Consider the 7 iron-doped crystals in the table below, whose density of states near the Fermi level and substitution energy have been obtained from r2SCAN calculations run in VASP.

```
crystal   crystal structure                      defect  DOS within 0.4 eV of the Fermi level (states/eV per atom)  substitution energy (eV)
TiAl6W               P4/mmm  Fe-doped, cell of 32 atoms                                                      0.228                     -0.13
Mn3Al10            P6_3/mmc  Fe-doped, cell of 26 atoms                                                      0.377                     -0.08
V15Ru                 Pm-3m  Fe-doped, cell of 32 atoms                                                      1.307                     -0.04
La2Al7Cu               P4mm  Fe-doped, cell of 40 atoms                                                      0.345                      1.21
Sb                     R-3m  Fe-doped, cell of 32 atoms                                                      0.291                      2.47
MnRu2Sb             Heusler  Fe-doped, cell of 32 atoms                                                      0.484                      0.44
TaAl3                I4/mmm  Fe-doped, cell of 36 atoms                                                      0.236                      0.84
```

Sorting the crystals by density of states near the Fermi level leaves the substitution energy scattered, so within this table the two are not clearly related. In what follows the defects are neutral, and the energies assume that atoms are exchanged with the pure elements.